The following table gives the minimum direct gap, electron affinity, mean nearest-neighbour distance and surface energy for 6 films with (010) faces. The values are results of r2SCAN calculations run in VASP.

```
crystal           crystal structure    film  minimum direct gap (eV)  electron affinity (eV)  mean nearest-neighbour distance (Å)  surface energy (J/m²)
PbTe(010)                 NiAs type  11.6 Å                    0.664                    4.19                                3.175                  0.308
Al2InSb2As(010)                  Cm   8.7 Å                    1.368                    3.93                                2.552                  0.576
ZnBeHgTe3(010)                   Cm   4.3 Å                    2.154                    3.41                                2.474                  0.207
Al2In3As3P2(010)                 Cm   6.2 Å                    1.113                    4.63                                2.438                  0.777
HfTiS4(010)                      Pc  18.6 Å                    1.007                    5.34                                2.406                  0.909
In3AsPN(010)                     Cm   6.1 Å                    1.132                    4.29                                2.280                  0.747
```

The data suggest an inverse link between electron affinity and minimum direct gap, in the sense that a smaller minimum direct gap is mostly found together with a larger electron affinity. A counterexample is provided by Al2In3As3P2(010) and PbTe(010). The former has the larger electron affinity, 4.63 eV as opposed to 4.19 eV, but the larger minimum direct gap, 1.113 eV as opposed to 0.664 eV. The minimum direct gap ranges from 0.664 eV for PbTe(010) to 2.154 eV for ZnBeHgTe3(010).